Computed minimum direct gaps for selected crystals that contain chlorine

For this exercise, the minimum direct gaps of 8 crystals that contain chlorine were calculated with AM05, using VASP 6.6.1, and collected in the table below. All crystal structures had been relaxed beforehand with PBE. The mean atomic mass in the table was not a result of the calculations but followed directly from the formula.

```
crystal	mean atomic mass (u)	minimum direct gap (eV)
Li2ICl (R-3m)	44.1	3.416
K2BrCl (P4mm)	48.4	4.260
CsRbCl8 (Pc)	50.2	2.481
Y2Cl3 (C2/m)	56.8	0.765
Ba2MgCl6 (P-3m1)	56.9	4.293
Rb2BrCl (P4mm)	71.6	4.175
Cs2BrCl (P4mm)	95.3	4.416
Tl2BrCl (P4mm)	131.0	2.015
```

Comparing the columns for minimum direct gap and mean atomic mass revealed no clear tendency in either direction.